Here we list 9 crystals that contain copper together with their formation energy, mean nearest-neighbour distance and minimum optical phonon frequency. The values are results of SevenNet-l3i5 calculations that we run in SevenNet. The formula gives the mean atomic mass, so no calculation enters it.

| crystal | structure | mean atomic mass (u) | formation energy (eV/atom) | mean nearest-neighbour distance (Å) | min. optical phonon at Γ (cm⁻¹) |
|---|---|---|---|---|---|
| Ta3CuO8 | Pmmn | 61.2 | -2.4333 | 1.8929 | -114.0 |
| HfCu4SnO8 | P2/m | 48.5 | -1.2651 | 1.9498 | -46.0 |
| MgCd3Cu2O6 | P3m1 | 48.7 | -1.0508 | 2.0812 | -36.2 |
| Mg2ZnCuO4 | R3m | 30.2 | -1.7405 | 2.1275 | -125.2 |
| ZnNiCu2 | P4/mmm | 62.8 | -0.1271 | 2.5346 | 157.8 |
| Al4CuPt | P4/mmm | 61.1 | -0.4114 | 2.5668 | -67.2 |
| Cu3Pd3Si2 | Pmmm | 70.8 | -0.2986 | 2.5901 | -25.5 |
| InCu5Sn2 | Pmm2 | 83.7 | 0.0498 | 2.6453 | 27.6 |
| InCuAg2 | Pmm2 | 98.5 | 0.0075 | 2.8543 | 59.3 |

- ZnNiCu2 shows the highest minimum optical phonon frequency in the table, at 157.8 cm⁻¹, while Mg2ZnCuO4 has the lowest, at -125.2 cm⁻¹.
- Most crystals that have a higher formation energy also show a higher minimum optical phonon frequency.
- One departure is seen for InCu5Sn2, whose formation energy of 0.0498 eV/atom is higher than the -0.1271 eV/atom of ZnNiCu2, while its minimum optical phonon frequency of 27.6 cm⁻¹ is lower than the 157.8 cm⁻¹ of ZnNiCu2.
- The 4 crystals that contain oxygen have a mean minimum optical phonon frequency of -80.3 cm⁻¹, the others one of 30.4 cm⁻¹.

A negative value in this table stands for an imaginary phonon frequency, which means the structure is not stable in this form.